Crystals that contain nitrogen: formation energy, volume per atom and density

The values in this table are calculated formation energy, volume per atom and density for 7 crystals that contain nitrogen, obtained with PBEsol as implemented in VASP 6.6.1. The column of mean atomic mass is derived from the formula alone and involves no calculation.

```
crystal,structure,formation energy (eV/atom),mean atomic mass (u),volume per atom (Å³),density (g/cm³)
SrFeNO2,P4/mmm,-1.3308,37.9,10.978,5.732
Si5CN8,I-4,-0.7952,18.9,8.931,3.513
GaAlN2,I4_1/amd,-0.7747,31.2,8.865,5.841
AlN,WC type,-0.7525,20.5,8.831,3.853
TaW7N8,Fmm2,-0.4317,98.7,10.165,16.131
V3In2N,P4_132,-0.2177,66.1,13.593,8.072
Ga2In8As8PN,C2,-0.1410,85.1,25.199,5.609
```

The mean atomic mass and the volume per atom tend to rise together: a higher mean atomic mass usually goes with a larger volume per atom. Compare TaW7N8 and V3In2N: the mean atomic mass is 98.7 u for TaW7N8 and 66.1 u for V3In2N, while the volume per atom is 10.165 Å³ and 13.593 Å³. So the crystal with the higher mean atomic mass here has the smaller volume per atom. Ga2In8As8PN has the largest volume per atom, 25.199 Å³, while AlN has the smallest, 8.831 Å³.